# Fermi velocity and density of states at the Fermi level for a set of crystals that contain germanium

Using LDA in FLEUR, we obtain the Fermi velocity and density of states at the Fermi level of 8 crystals that contain germanium. The table below lists the results. Before these calculations, the crystal structures are relaxed with PBEsol.

```
crystal  structure  mean Fermi velocity (×10⁵ m/s)  DOS at the Fermi level (states/eV per atom)
GeSn         I-4m2                          12.603                                          0.4
PdPtGe2       P4mm                           9.420                                          0.2
NiPdGe2       P4mm                           6.512                                          0.3
TiTaGe2       Amm2                           6.142                                          0.5
TiNbGe2       Amm2                           5.486                                          0.5
TiGe        P4/nmm                           4.413                                          0.6
HfTiGe2      P-6m2                           3.894                                          0.8
ZrTiGe2      P-6m2                           3.463                                          0.9
```

GeSn has the highest Fermi velocity in the table, 12.603 ×10⁵ m/s, and ZrTiGe2 has the lowest, 3.463 ×10⁵ m/s. On the whole, the Fermi velocity falls as the density of states at the Fermi level rises, with some exceptions.

The tendency does not hold for GeSn and PdPtGe2. With 0.4 states/eV per atom against 0.2 states/eV per atom, GeSn has the higher density of states at the Fermi level, yet its Fermi velocity is higher: 12.603 ×10⁵ m/s against 9.420 ×10⁵ m/s. The mean Fermi velocity is 4.680 ×10⁵ m/s among the 5 crystals that contain titanium and 9.512 ×10⁵ m/s among the others.